## Calculated band gap and ionisation energy of films with (101) faces

The following table gives calculated values for 7 films with (101) faces. The band gap and ionisation energy were computed with PBE, and all runs were performed with VASP.

```
crystal          crystal structure    film  band gap (eV)  ionisation energy (eV)
CaCdF4(101)                 P4/mmm   6.4 Å            4.2                    8.00
In2CdSe4(101)                I-42m  15.9 Å            0.9                    5.75
Cs2SnI4Br2(101)             I4/mmm  13.6 Å            0.7                    5.69
MgZnO2(101)               I4_1/amd   7.7 Å            1.4                    5.45
TlSe(101)                   I4/mcm   8.1 Å            1.0                    5.02
InTe(101)                   I4/mcm  11.1 Å            0.5                    4.65
Bi2TeO2(101)                I4/mmm  11.5 Å            0.6                    3.95
```

Among all entries, the band gap is largest for CaCdF4(101), with 4.2 eV, and smallest for InTe(101), with 0.5 eV. In general, the higher the ionisation energy, the larger the band gap, with some exceptions. This does not hold for In2CdSe4(101) and MgZnO2(101). The ionisation energy is 5.75 eV for In2CdSe4(101) and 5.45 eV for MgZnO2(101), while the band gap is 0.9 eV and 1.4 eV, so the band gap of In2CdSe4(101) is smaller. A further exception is found for Cs2SnI4Br2(101) and TlSe(101). The ionisation energy of Cs2SnI4Br2(101) is higher (5.69 eV against 5.02 eV), yet its band gap is smaller than that of TlSe(101) (0.7 eV against 1.0 eV).